# Results for elemental crystals: volume per atom and density

For 13 elemental crystals, the volume per atom and density were calculated with CHGNet 0.3.0 in the chgnet package. The results are given below.

\begin{tabular}{lrrr}
\hline
crystal & structure & volume per atom (Å³) & density (g/cm³) \\
\hline
Si & Cmcm & 22.166 & 2.104 \\
C & R-3 & 5.740 & 3.474 \\
Ge & diamond & 23.868 & 5.053 \\
Te & Pm-3m & 32.564 & 6.507 \\
Zr & bcc & 22.969 & 6.595 \\
In & I4/mmm & 27.748 & 6.871 \\
Cd & hcp & 22.633 & 8.248 \\
Fe & I4/mmm & 10.665 & 8.695 \\
Co & I4/mmm & 10.985 & 8.909 \\
Ag & P6\_3/mmc & 17.986 & 9.959 \\
Bi & bcc & 32.254 & 10.759 \\
Pt & R-3m & 15.719 & 20.608 \\
Ir & bcc & 15.108 & 21.127 \\
\hline
\end{tabular}

Knowing the density of a crystal here says little about its volume per atom. Dividing the mean atomic mass (in u) by the volume per atom (in Å³) gives the density, and a factor of 1.6605 converts it to g/cm³. The volume per atom ranges from 5.740 Å³ for C to 32.564 Å³ for Te.